Crystals with the cubic Laves structure compared by minimum optical phonon frequency, maximum zone-centre phonon frequency without LO shift and mean nearest-neighbour distance

This table holds minimum optical phonon frequency, maximum zone-centre phonon frequency without LO shift and mean nearest-neighbour distance for 14 crystals with the cubic Laves structure. The values come from r2SCAN calculations in GPAW.

\begin{tabular}{lrrr}
\hline
crystal & min. optical phonon at Γ (cm⁻¹) & max. phonon at Γ, no LO shift (cm⁻¹) & mean nearest-neighbour distance (Å) \\
\hline
CdPd2 & -54 & 314.0 & 2.79 \\
YSn2 & -52 & 177.3 & 3.24 \\
CaIn2 & 41 & 191.4 & 3.23 \\
NaCd2 & 51 & 172.3 & 3.12 \\
YIr2 & 55 & 210.4 & 2.82 \\
CaPd2 & 64 & 253.2 & 2.87 \\
SrRh2 & 77 & 212.8 & 2.89 \\
CaRh2 & 90 & 257.1 & 2.82 \\
ZrZn2 & 107 & 267.6 & 2.75 \\
ZrCo2 & 111 & 316.7 & 2.56 \\
LuAl2 & 116 & 431.7 & 2.88 \\
ScNi2 & 122 & 333.9 & 2.56 \\
NaCu2 & 126 & 246.1 & 2.68 \\
TaV2 & 146 & 353.3 & 2.66 \\
\hline
\end{tabular}

Crystals with a larger mean nearest-neighbour distance mostly have a lower maximum zone-centre phonon frequency without LO shift. One exception: LuAl2 has a larger mean nearest-neighbour distance than NaCu2 (2.88 Å against 2.68 Å), while its maximum zone-centre phonon frequency without LO shift is higher (431.7 cm⁻¹ against 246.1 cm⁻¹). The maximum zone-centre phonon frequency without LO shift of SrRh2 is 212.8 cm⁻¹, that of LuAl2 431.7 cm⁻¹, although their mean nearest-neighbour distance is nearly the same (2.89 Å against 2.88 Å). If a phonon frequency in the table is negative, it is imaginary, and the structure is then not stable in its current form.